This table gives 6 crystals that contain nitrogen and their minimum direct gap and refractive index at 589 nm. All values come from r2SCAN calculations run in VASP 6.6.1.

```
crystal     structure  minimum direct gap (eV)  refractive index at 589 nm
CaMg2SbN       P4/mmm                     0.46                       3.455
AlGa4In3N8         Pm                     1.15                       2.536
CaMg2PN        P4/mmm                     0.64                       3.197
ScInC3N6           Cm                     2.33                       2.526
CsMg4AsN2      P4/mmm                     0.85                       2.626
Al7InN8         P-3m1                     4.53                       2.320
```

If the crystals are ranked by refractive index at 589 nm, the ranking by minimum direct gap runs exactly the other way. This holds without exception.